# Table of minimum direct gaps for crystals that contain silicon

Calculations with PBEsol+D3(BJ) in SIESTA were carried out for 13 crystals that contain silicon, and the resulting minimum direct gaps are tabulated below. Structures relaxed beforehand with PBEsol were used. Values of the mean atomic mass derive from the formula rather than from the calculations.

| crystal | mean atomic mass (u) | minimum direct gap (eV) |
|---|---|---|
| Sr2Si (Pnma) | 67.78 | 0.266 |
| Si2GeN4 (Cc) | 26.40 | 3.375 |
| Mg2SiSnN4 (I-4) | 31.43 | 2.563 |
| Si2GeO6 (C222) | 24.98 | 4.346 |
| Si3N4 (P6_3/m) | 20.04 | 4.245 |
| SiGeO4 (Cmmm) | 27.45 | 2.865 |
| SiO2 (C222_1) | 20.03 | 5.840 |
| Zn4SiSnO8 (I-4) | 38.31 | 1.903 |
| Si2N2O (Cmc2_1) | 20.04 | 5.141 |
| SiO2 (I-42d) | 20.03 | 6.307 |
| SiCO4 (P2) | 17.35 | 6.526 |
| SiC (P3m1) | 20.05 | 3.005 |
| Si3SnO8 (C2/m) | 27.58 | 3.144 |

- Where the minimum direct gap is larger, the mean atomic mass is usually lower.
- An exception is Si2GeN4: its minimum direct gap is larger than that of SiC (3.375 eV against 3.005 eV), yet its mean atomic mass is higher (26.40 u against 20.05 u).
- A minimum direct gap of 6.526 eV is calculated for SiCO4, the largest value in the table. The smallest, 0.266 eV, belongs to Sr2Si.
- The mean minimum direct gap is 4.509 eV for the 8 crystals that contain oxygen and 2.691 eV for all others in the table.